Bismuth-doped crystals: gap between filled and empty levels, change in volume per atom and maximum atomic spin moment

Here we collect calculated gap between filled and empty levels, change in volume per atom and maximum atomic spin moment for 14 bismuth-doped crystals. The calculations used HSE06 and were run in the unnamed code.

```
crystal     crystal structure                      defect  gap between filled and empty levels (eV)  change in volume (%)  max. spin moment of an atom (μB)
GeO2                   P3_121  Bi-doped, cell of 27 atoms                                     1.351                   5.4                              0.25
MgO2                     Pa-3  Bi-doped, cell of 48 atoms                                     2.820                   4.0                              0.46
ZnS                  wurtzite  Bi-doped, cell of 36 atoms                                     0.000                   3.0                              0.26
La2MgGeO6                 R-3  Bi-doped, cell of 70 atoms                                     1.362                   3.0                              0.20
ZnTe                 wurtzite  Bi-doped, cell of 36 atoms                                     0.000                   2.7                              0.30
In2Ge2O7                 C2/m  Bi-doped, cell of 33 atoms                                     1.157                   2.5                              0.26
ZnAg2SiTe4                I-4  Bi-doped, cell of 40 atoms                                     0.568                   2.4                              0.12
Zr3TiO8                 P-43m  Bi-doped, cell of 48 atoms                                     1.330                   1.9                              0.17
MgSe                 wurtzite  Bi-doped, cell of 48 atoms                                     1.255                   1.9                              0.37
BeAg2SnSe4                I-4  Bi-doped, cell of 32 atoms                                     0.624                   1.8                              0.22
Ta2VO6               P4_2/mnm  Bi-doped, cell of 36 atoms                                     1.172                   1.8                              2.33
HfO2                 P4_2/nmc  Bi-doped, cell of 48 atoms                                     1.125                   1.5                              0.17
Cu2ZnSnS4                 I-4  Bi-doped, cell of 40 atoms                                     0.450                   1.1                              0.14
MgTe                      R3m  Bi-doped, cell of 42 atoms                                     0.858                   0.6                              0.32
```

We see no clear trend connecting the maximum atomic spin moment to the gap between filled and empty levels here. The maximum atomic spin moment ranges from 0.12 μB for Bi-doped ZnAg2SiTe4 to 2.33 μB for Bi-doped Ta2VO6. With gaps between filled and empty levels of 1.157 eV and 1.172 eV, Bi-doped In2Ge2O7 and Bi-doped Ta2VO6 are hardly different in this respect. Their maximum atomic spin moments, 0.26 μB and 2.33 μB, are clearly apart.